**Table of maximum gap near the Fermi level and defect formation energy for point defects in crystals that contain oxygen**

Below are 15 point defects in crystals that contain oxygen with their maximum gap near the Fermi level and defect formation energy. The values come from r2SCAN calculations in GPAW 26.7.0.

```
crystal     crystal structure                                             defect  max. gap near the Fermi level (eV)  defect formation energy (eV)
Al2SiO5                  Pnma         Al vacancy (4-fold site), cell of 31 atoms                                4.55                        13.133
Si3GeO8                    C2                   F interstitial, cell of 25 atoms                                4.00                         0.408
ZrSiO4                 I4_1/a                Si-on-Zr antisite, cell of 24 atoms                                3.95                         6.930
CaSeO4                 I4_1/a                        O vacancy, cell of 23 atoms                                3.71                         1.232
Zn2SiO4                 I-42d                       Zn vacancy, cell of 27 atoms                                3.51                         7.139
K2MoO4                 spinel                   O interstitial, cell of 29 atoms                                3.46                         1.157
ZnAl2O4                spinel                        O vacancy, cell of 27 atoms                                3.09                         6.234
Ta2O5                    Cmmm                   K interstitial, cell of 29 atoms                                2.77                        −1.250
ZrTi2Pb3O9                 Pm  Zr-on-Ti antisite (5-fold site), cell of 30 atoms                                2.62                        −0.869
Si2GeSnO8                  Pm         Si vacancy (site 2 of 2), cell of 47 atoms                                2.35                        14.213
K3TaNb2O9                Amm2                   H interstitial, cell of 31 atoms                                2.29                         0.850
MgZnSnO4                 Imma                Zn-on-Mg antisite, cell of 28 atoms                                2.00                         2.564
Mg5ZnO6                  Cmmm          O vacancy (site 4 of 4), cell of 23 atoms                                1.98                         6.104
MgZn3O4                  P3m1          O vacancy (site 4 of 8), cell of 47 atoms                                0.95                         5.787
WO3                 ReO3 type                  Ar interstitial, cell of 33 atoms                                0.94                         1.970
```

The maximum gap near the Fermi level ranges from 0.94 eV for the Ar interstitial in WO3 to 4.55 eV for the Al vacancy in Al2SiO5. No clear link between the defect formation energy and the maximum gap near the Fermi level can be seen here. Splitting the table, the 3 crystals that contain magnesium average 1.64 eV in maximum gap near the Fermi level, while the others average 3.10 eV.